**Ionisation energy, electron affinity and band gap of single layers**

Calculations with r2SCAN+D3(BJ) in GPAW 26.7.0 give the ionisation energy, electron affinity and band gap of the 11 single layers shown in the table. All structures are those obtained by prior relaxation with PBE+D3(BJ).

```
crystal    ionisation energy (eV)  electron affinity (eV)  band gap (eV)
GeSnS4                      6.796                     5.6           1.22
GeSn2Se6                    6.096                     5.5           0.60
Al2PCl                      6.289                     5.3           0.94
SnS2                        7.082                     5.2           1.90
BiSbTeSe2                   5.751                     4.6           1.19
InS                         6.698                     4.4           2.29
CaBiS2F                     5.002                     4.0           0.96
CdI2                        6.610                     3.7           2.89
As2S3                       5.866                     3.4           2.43
ZnCl2                       8.119                     3.1           4.99
MgI2                        6.677                     2.4           4.29
```

The electron affinity broadly runs against the band gap: crystals whose band gap is larger mostly have a smaller electron affinity. SnS2 departs from this: its band gap is larger than that of CaBiS2F (1.90 eV against 0.96 eV), yet its electron affinity is larger (5.2 eV against 4.0 eV). For the 3 crystals that contain tin, the mean band gap is 1.24 eV, against 2.50 eV for the others. The band gap ranges from 0.60 eV for GeSn2Se6 to 4.99 eV for ZnCl2.